# Crystals of space group Cmcm that contain oxygen and their band gap and formation energy

Quantum ESPRESSO 7.5 calculations with PBE supplied the band gap and formation energy of the 10 crystals of space group Cmcm that contain oxygen tabulated below.

| crystal | band gap (eV) | formation energy (eV/atom) |
|---|---|---|
| LaLu2NbO7 | 3.012 | −3.365 |
| Lu3NbO7 | 2.846 | −3.343 |
| CaTiO3 | 2.140 | −3.143 |
| SrCaTi2O6 | 2.075 | −3.140 |
| MgSn2O5 | 1.802 | −1.865 |
| CaNi2O4 | 0.000 | −1.365 |
| TiVO4 | 0.000 | −2.622 |
| CrBiO4 | 0.000 | −1.338 |
| MnPO4 | 0.000 | −1.974 |
| MnAsO4 | 0.000 | −1.306 |

The formation energy and the band gap mostly move in opposite directions in this table. Against the trend, MgSn2O5 combines a higher formation energy than TiVO4 (−1.865 eV/atom versus −2.622 eV/atom) with a larger band gap (1.802 eV versus 0.000 eV).